Elastic constant C11, elastic constant C12 and volume per atom of crystals of two elements

The table below gives the elastic constant C11, elastic constant C12 and volume per atom of 6 crystals of two elements. All values come from vdW-DF-C09 calculations carried out in SIESTA.

| crystal | C11 (GPa) | C12 (GPa) | volume per atom (Å³) |
|---|---|---|---|
| Ag2O (Pn-3m) | 84.8 | 87.96 | 17.7 |
| HfZn2 (cubic Laves) | 231.8 | 80.73 | 15.8 |
| LaZn (CsCl type) | 83.2 | 55.27 | 24.9 |
| Mg3P2 (P-3m1) | 118.0 | 54.64 | 19.7 |
| Na2O (Pn-3m) | 25.5 | 32.74 | 21.1 |
| MgCl2 (CdI2 type) | 75.8 | 18.85 | 21.9 |

On the whole, the volume per atom falls as the elastic constant C11 rises, although the trend admits exceptions. LaZn and Na2O depart from the trend. With an elastic constant C11 of 83.2 GPa, LaZn exceeds Na2O (25.5 GPa), yet the volume per atom of LaZn, 24.9 Å³, is larger than that of Na2O, 21.1 Å³. Among these crystals, LaZn has the largest volume per atom, 24.9 Å³, and HfZn2 the smallest, 15.8 Å³. For Ag2O the elastic constant C11 is 84.8 GPa, for LaZn it is 83.2 GPa, almost the same. The volume per atom, in contrast, differs clearly: 17.7 Å³ and 24.9 Å³.